### Table of maximum shift of a host atom, defect formation energy and outward shift of the neighbours for selenium vacancies

Listed below are 9 selenium vacancies with their maximum shift of a host atom, defect formation energy and outward shift of the neighbours. All values were computed with MACE-MPA-0+D3(BJ) using MACE.

```
crystal     crystal structure                                                                                 defect  max. shift of a host atom (Å)  defect formation energy (eV)  mean outward shift of neighbours (Å)
Sn2Se3S                  P3m1                                             Se vacancy (site 3 of 3), cell of 23 atoms                          0.558                          1.42                                  0.06
Sn4Se3S5                   Cm                                             Se vacancy (site 2 of 2), cell of 23 atoms                          0.456                          1.63                                  0.07
In4Se3S                  P3m1                                             Se vacancy (site 3 of 3), cell of 31 atoms                          0.322                          2.47                                 -0.31
GaSe                      R3m                                             Se vacancy (site 2 of 2), cell of 51 atoms                          0.498                          2.64                                 -0.45
MoSeS                    P3m1                                             Se vacancy (site 3 of 4), cell of 35 atoms                          0.050                          2.68                                  0.00
WMoSe4                  P-6m2  Se vacancy (next to 3 Mo), −1.6% biaxial strain in the (0001) plane, cell of 23 atoms                          0.041                          2.73                                 -0.02
Mo2TeSe2S                P3m1                                             Se vacancy (site 2 of 2), cell of 23 atoms                          0.040                          2.99                                 -0.01
ZrHf3Se3S5                 Cm                                             Se vacancy (site 3 of 3), cell of 23 atoms                          0.164                          3.04                                  0.10
ZrHf2Se6                P-3m1                                             Se vacancy (site 1 of 3), cell of 35 atoms                          0.143                          3.30                                  0.14
```

Extremes of defect formation energy: maximum 3.30 eV (the Se vacancy in ZrHf2Se6), minimum 1.42 eV (the Se vacancy in Sn2Se3S). Crystals with a larger maximum shift of a host atom tend to have a lower defect formation energy. A deviation: the Se vacancy in ZrHf3Se3S5 has maximum shift of a host atom 0.164 Å and defect formation energy 3.04 eV, while the Se vacancy in MoSeS has maximum shift of a host atom 0.050 Å and defect formation energy 2.68 eV. Although the maximum shift of a host atom of the Se vacancy in ZrHf3Se3S5 is larger, its defect formation energy is higher. Defects: neutral. Reference for exchanged atoms: the pure elements.